**Mean nearest-neighbour distance and surface energy for a set of films that contain magnesium**

Here we compare 11 films that contain magnesium. For each one the table gives the mean nearest-neighbour distance and surface energy. The values come from PET-OMAD-S calculations in UPET 0.3.1.

```
crystal          crystal structure    film  mean nearest-neighbour distance (Å)  surface energy (J/m²)
Mg2C(111)             antifluorite  15.7 Å                                 2.35                  0.930
MgZnSe2(10-10)              P6_3mc   3.6 Å                                 2.39                  0.344
MgCd2S3(010)                  Imm2   6.1 Å                                 2.44                  0.471
MgCdAsCl(11-20)               P3m1   8.8 Å                                 2.51                  0.170
MgS(001)                 rock salt  13.1 Å                                 2.55                  0.453
Mg2AsI(11-20)                  R3m   4.4 Å                                 2.56                  0.303
Mg2ZnPd(110)                P4/mmm   4.5 Å                                 2.70                  0.993
SrMg2As2(10-11)              P-3m1  10.1 Å                                 2.73                  0.510
SrMgSe2(110)                P4/mmm   5.9 Å                                 2.76                  0.268
MgCdTe2(11-20)                 R3m  11.4 Å                                 2.76                  0.304
Mg2Zn(101)                  I4/mmm  15.5 Å                                 2.79                  0.895
```

The surface energy ranges from 0.170 J/m² for MgCdAsCl(11-20) to 0.993 J/m² for Mg2ZnPd(110). We find no clear link between the surface energy and the mean nearest-neighbour distance in these crystals. Group the crystals. Those that contain zinc (3 of them) average 0.744 J/m² in surface energy. The remaining ones average 0.426 J/m².